Computed volume per atom and formation energy of crystals that contain tantalum

The following table covers 10 crystals that contain tantalum. It shows their calculated volume per atom and formation energy, obtained with PBE in GPAW. The mean atomic mass is not a calculated result. It follows directly from the formula of each crystal.

```
crystal    structure  mean atomic mass (u)  volume per atom (Å³)  formation energy (eV/atom)
Mg2ScTaS6      Fm-3m                  46.7                22.919                     -0.7220
TaCrSe4         Cmmm                  91.5                22.605                     -0.4974
ZrTaF6         Fm-3m                  48.3                18.121                     -2.8618
Ta5P6       P6_3/mcm                  99.1                16.929                     -0.5773
Ta2SiGe3        Amm2                 101.3                16.049                     -0.2268
ZrTaSiC          R3m                  78.1                15.089                     -0.5770
LaScTa2O8        I-4                  56.1                12.764                     -3.0972
TaWCN           Pmm2                  97.7                10.782                     -0.5509
TiTaNbN3        C2/c                  60.6                10.397                     -1.2182
HfTaV2N4        P3m1                  64.7                10.026                     -1.0799
```

The formation energy is highest for Ta2SiGe3 (-0.2268 eV/atom) and lowest for LaScTa2O8 (-3.0972 eV/atom). Sorting the rows by mean atomic mass reveals a pattern. Crystals whose mean atomic mass is higher tend to have a formation energy that is higher, though not in every case. Not every pair fits. Compare Ta5P6 (mean atomic mass 99.1 u, formation energy -0.5773 eV/atom) with TaCrSe4 (mean atomic mass 91.5 u, formation energy -0.4974 eV/atom). The mean atomic mass is higher for Ta5P6, and yet the formation energy is lower. A further exception comes from LaScTa2O8 and Mg2ScTaS6. Here LaScTa2O8 has a higher mean atomic mass of 56.1 u, while Mg2ScTaS6 has 46.7 u. Even so, the formation energy of LaScTa2O8 is lower: -3.0972 eV/atom against -0.7220 eV/atom.